# Calculated band gap, ionisation energy and electron affinity, films with (110) faces

Calculations with PBE+rVV10L in VASP 6.6.1 gave the band gap, ionisation energy and electron affinity of 7 films with (110) faces, which are listed in the table. Relaxed structures were taken from prior PBEsol calculations.

| crystal | crystal structure | film | band gap (eV) | ionisation energy (eV) | electron affinity (eV) |
|---|---|---|---|---|---|
| BeSe(110) | zinc blende | 5.4 Å | 1.722 | 6.067 | 4.34 |
| CoSbO4(110) | Imma | 8.4 Å | 0.693 | 5.762 | 5.07 |
| InAlN2(110) | I-42d | 5.0 Å | 0.673 | 5.053 | 4.38 |
| Pb3Te2Se(110) | I4/mmm | 9.5 Å | 0.646 | 4.431 | 3.78 |
| Pb2SeS(110) | P4/mmm | 12.0 Å | 1.019 | 4.370 | 3.35 |
| BaTe(110) | rock salt | 12.3 Å | 1.181 | 3.869 | 2.69 |
| ScN(110) | rock salt | 9.5 Å | 0.380 | 3.414 | 3.03 |

Of all entries, CoSbO4(110) had the largest electron affinity, at 5.07 eV, and BaTe(110) the smallest, at 2.69 eV. In most pairs of crystals, the one with the larger electron affinity also had the higher ionisation energy. CoSbO4(110) and BeSe(110) did not fit this. The electron affinity of CoSbO4(110) was larger (5.07 eV against 4.34 eV), but its ionisation energy, 5.762 eV, was lower than the 6.067 eV of BeSe(110).